Results for the minimum optical phonon frequency and elastic constant C33 of crystals that contain copper

For 14 crystals that contain copper, the minimum optical phonon frequency and elastic constant C33 were computed at the MACE-MPA-0 level with MACE 0.3.16. The values are given in the table.

```
crystal,structure,min. optical phonon at Γ (cm⁻¹),C33 (GPa)
InCuSnBi,P3m1,63.8,36.2
La2CuSi,P4/mmm,48.7,67.6
NiCu3Ag2Sn2,R3m,32.8,116.8
MnAlCdCu,P4mm,98.2,130.2
Cu4SnAs,P4mm,67.0,150.4
ScCu2PS2,I4/mmm,17.1,159.1
NiCu2Hg,P4/mmm,94.5,161.8
InCu4Ag,P-6m2,-70.2,220.3
TiCu2,P6/mmm,44.5,225.3
NbCo2Cu,P3m1,71.8,248.1
Mg2CuO3,P-3m1,43.3,289.4
CoNi2Cu,R3m,91.6,344.9
NiCuIr,P3m1,96.2,368.7
AlInCu2O4,R-3m,50.2,379.7
```

No clear relation between the elastic constant C33 and the minimum optical phonon frequency was found in this table. Averaged over the 3 crystals that contain indium, the minimum optical phonon frequency was 14.6 cm⁻¹. The remaining crystals averaged 64.2 cm⁻¹. Despite a similar elastic constant C33, 159.1 GPa for ScCu2PS2 and 161.8 GPa for NiCu2Hg, their minimum optical phonon frequency differed markedly, at 17.1 cm⁻¹ and 94.5 cm⁻¹. In the phonon table, negative frequencies denoted imaginary modes, which indicated that the structure was not stable in this form.